Results for crystals of space group Pmmm that contain chlorine: minimum direct gap and lattice parameter a

The table lists the minimum direct gap and lattice parameter a of 10 crystals of space group Pmmm that contain chlorine, calculated with PBE in VASP.

```
crystal       minimum direct gap (eV)   a (Å)
CsCdI2Cl                         1.74  4.4901
Cs2Sn2I3Cl3                      0.33  5.5887
CsSnI2Cl                         1.81  4.6644
Cs2Ba2I3Cl3                      3.76  5.9793
Cs2SnPbICl5                      1.23  5.6692
CsPbI2Cl                         2.45  4.7052
Rb2Sn2I3Cl3                      0.20  5.5321
Tl2SnPbICl5                      1.05  5.5954
Cs2Sn2Br3Cl3                     0.64  5.7723
CsGeI2Cl                         2.01  4.5024
```

In this table, the lattice parameter a and the minimum direct gap show no clear relation. For the 6 crystals that contain tin, the mean lattice parameter a comes to 5.4703 Å. The remaining crystals average 4.9192 Å.